## Poisson's ratio and bulk modulus across crystals that contain selenium

Let's start with the table. It has 8 crystals that contain selenium, and the Poisson's ratio and bulk modulus for each come from calculations with SevenNet-0 in SevenNet. These calculations do not settle whether the crystals can be made. Some of them have only ever existed on paper.

| crystal | Poisson's ratio | bulk modulus (GPa) |
|---|---|---|
| Mg4TeSe3 (P3m1) | 0.331 | 41 |
| MgCdSe2 (P-4m2) | 0.342 | 45 |
| Zn3Te2Se (I-4m2) | 0.339 | 46 |
| MgZnCd2Se4 (R3m) | 0.343 | 47 |
| Ca3MgSe4 (Pm-3m) | 0.274 | 50 |
| InCuSeS (P-4) | 0.359 | 53 |
| ZrZnCu2Se4 (I-42m) | 0.435 | 55 |
| ZrHf3Se8 (Pmm2) | 0.416 | 96 |

Now compare bulk modulus with Poisson's ratio: crystals with a higher bulk modulus mostly have a higher Poisson's ratio too. If you compare Ca3MgSe4 with MgCdSe2, it goes against the trend. Ca3MgSe4 has the higher bulk modulus (50 GPa against 45 GPa), and still its Poisson's ratio (0.274) is lower than that of MgCdSe2 (0.342).

For bulk modulus, the two ends are ZrHf3Se8 at 96 GPa and Mg4TeSe3 at 41 GPa. Take the 4 crystals that contain magnesium. Their mean bulk modulus is 46 GPa. For the remaining crystals it's 62 GPa.